## Density, mean nearest-neighbour distance and effective electron mass for a set of crystals that contain lithium

This table holds calculated values for 12 crystals that contain lithium. It gives their density, mean nearest-neighbour distance and effective electron mass. PW91 in VASP was used. Note on the mean atomic mass: it is taken from the formula. It was not calculated.

| crystal | structure | mean atomic mass (u) | density (g/cm³) | mean nearest-neighbour distance (Å) | electron mass (mₑ) |
|---|---|---|---|---|---|
| SrLi3GaTe4 | P-43m | 76.5 | 4.0 | 2.801 | 0.271 |
| Li2TaNbSe6 | R3 | 76.2 | 5.6 | 2.517 | 0.372 |
| Na3LiI4 | P-43m | 72.9 | 2.8 | 2.923 | 0.362 |
| Na3LiBr4 | P-43m | 49.4 | 2.5 | 2.689 | 0.414 |
| Li2TaNbS6 | R3 | 48.0 | 4.1 | 2.376 | 0.575 |
| KLiTaNbO6 | R3 | 41.6 | 5.4 | 2.010 | 0.935 |
| NaLiTaNbO6 | R3 | 40.0 | 5.7 | 1.985 | 1.280 |
| Li2Se | antifluorite | 31.0 | 2.8 | 2.605 | 0.381 |
| Li5BrCl4 | I4/mmm | 25.6 | 2.4 | 2.536 | 0.445 |
| LiBS2 | R3m | 20.5 | 2.2 | 1.972 | 0.491 |
| NaLiC2 | Imm2 | 13.5 | 1.4 | 1.822 | 0.798 |
| Li2CN2 | I4/mmm | 10.8 | 1.5 | 1.571 | 0.758 |

Crystals with a larger mean nearest-neighbour distance mostly have a smaller effective electron mass. One exception is NaLiTaNbO6. It has a larger mean nearest-neighbour distance than Li2CN2 (1.985 Å against 1.571 Å), but a larger effective electron mass (1.280 mₑ against 0.758 mₑ). A further exception is Na3LiBr4 compared with Li2TaNbSe6. The mean nearest-neighbour distance of Na3LiBr4 is larger, 2.689 Å compared with 2.517 Å. Yet its effective electron mass, 0.414 mₑ, is larger than the 0.372 mₑ of Li2TaNbSe6. Split the table into the 4 crystals that contain niobium and the rest. The mean effective electron mass is 0.790 mₑ for the first group and 0.490 mₑ for the second.